**Summary of mean nearest-neighbour distance and band gap for films that contain cadmium**

This memo covers 9 films that contain cadmium. Their mean nearest-neighbour distance and band gap were calculated with the unnamed code using LDA, and the results are tabulated below.

| crystal | crystal structure | film | mean nearest-neighbour distance (Å) | band gap (eV) |
|---|---|---|---|---|
| Cd3CuO4(10-10) | – | 12 Å, Cu at the surface | 2.024 | 0.0 |
| CdSnTe2(11-20) | R-3m | 6.5 Å | 2.882 | 0.0 |
| CdO(10-10) | – | 12 Å, Cd at the surface | 2.111 | 0.2 |
| ZnCd2Te2Se(010) | Imm2 | 6.5 Å | 2.588 | 1.1 |
| Cd2HgSeS2(010) | Cm | 8.3 Å | 2.466 | 1.1 |
| ZnCdTeSe(11-20) | R3m | 10.5 Å | 2.503 | 1.2 |
| Be2Cd2HgTe5(11-20) | R3m | 6.4 Å | 2.555 | 1.3 |
| ZnCdSe2(11-20) | P3m1 | 6.1 Å | 2.419 | 1.9 |
| MgCdS2(11-20) | P3m1 | 6.0 Å | 2.394 | 2.5 |

The mean nearest-neighbour distance ranges from 2.024 Å for Cd3CuO4(10-10) to 2.882 Å for CdSnTe2(11-20). The band gap and the mean nearest-neighbour distance do not appear to be related in any consistent way here.